Overview of density of states near the Fermi level and formation energy in crystals that contain tungsten

For 11 crystals that contain tungsten, the density of states near the Fermi level and formation energy were calculated with PBE in VASP. The results are given below. The column for mean atomic mass is derived from the formula of each crystal and involves no calculation.

```
crystal    structure  DOS within 0.2 eV of the Fermi level (states/eV per atom)  mean atomic mass (u)  formation energy (eV/atom)
AgW4            I4/m                                                        0.8                 168.6                       0.476
Pt3W4           I4mm                                                        0.6                 188.7                      -0.091
Ti2WMoSi4         Pm                                                        0.6                  61.0                      -0.452
TaWC             R3m                                                        0.5                 125.6                      -0.250
WMoSb2         P-6m2                                                        0.5                 130.8                       0.478
WTeS6            R-3                                                        0.5                  63.0                       0.017
NbWMo           Cmcm                                                        0.5                 124.2                      -0.071
V2W3N5         P-6m2                                                        0.4                  72.3                      -0.550
W3GeSn5         Fmm2                                                        0.3                 135.3                       0.400
NbWO4          I-4m2                                                        0.2                  56.8                      -2.162
CrWP4             Cm                                                        0.2                  60.0                      -0.391
```

As a rule, the mean atomic mass rises as the formation energy rises, although individual crystals deviate. Compare WMoSb2 and Pt3W4: the formation energy is 0.478 eV/atom for WMoSb2 and -0.091 eV/atom for Pt3W4, so WMoSb2 has the higher formation energy. Its mean atomic mass is nevertheless lower, at 130.8 u against 188.7 u. Of the crystals in the table, WMoSb2 has the highest formation energy, at 0.478 eV/atom, and NbWO4 has the lowest formation energy, at -2.162 eV/atom.